Net spin moment per atom and volume per atom of crystals that contain mercury

For 11 crystals that contain mercury, the net spin moment per atom and volume per atom were calculated with PBE+U using VASP 6.6.1. The values are given below. The column with the mean atomic mass is derived from the formula, not from the calculated results. Calculations of this kind do not show whether all of these crystals can actually be made, and some of them exist only on paper.

\begin{tabular}{lrrrr}
\hline
crystal & structure & mean atomic mass (u) & net moment per atom (μB) & volume per atom (Å³) \\
\hline
EuHgSnS4 & Pnn2 & 86 & 1.000 & 26.75 \\
Gd2Al6CuHg & P4mm & 74 & 0.000 & 19.77 \\
CoHgO2 & Pna2\_1 & 73 & 0.000 & 14.99 \\
NiHgF4 & P2\_1/c & 56 & 0.000 & 14.41 \\
MnFeHgO4 & Pc & 54 & 0.000 & 12.26 \\
VMn3Hg2O8 & P-1 & 53 & 1.000 & 12.97 \\
Cr3Hg2O8 & P4bm & 53 & 0.154 & 22.93 \\
Rb4Ni3HgF12 & R-3m & 47 & 0.300 & 16.71 \\
Mn11HgO16 & C2 & 38 & 0.179 & 12.08 \\
Li2FeHgF7 & Imma & 37 & 0.000 & 12.75 \\
Li2V3HgO8 & P-1 & 35 & 0.214 & 11.84 \\
\hline
\end{tabular}

Of all entries, EuHgSnS4 has the largest volume per atom, at 26.75 Å³, while Li2V3HgO8 has the smallest volume per atom, at 11.84 Å³. Where a crystal has a larger volume per atom than another, its mean atomic mass is in most cases higher as well.

Exceptions exist, such as Cr3Hg2O8 compared with CoHgO2. The volume per atom of Cr3Hg2O8 (22.93 Å³) is larger than that of CoHgO2 (14.99 Å³), but its mean atomic mass (53 u) is lower than 73 u. This is also observed for Rb4Ni3HgF12 and MnFeHgO4. Here, Rb4Ni3HgF12 is found to have the larger volume per atom of the two (16.71 Å³, against 12.26 Å³ for MnFeHgO4), but a mean atomic mass of 47 u, which is lower than the 54 u of MnFeHgO4.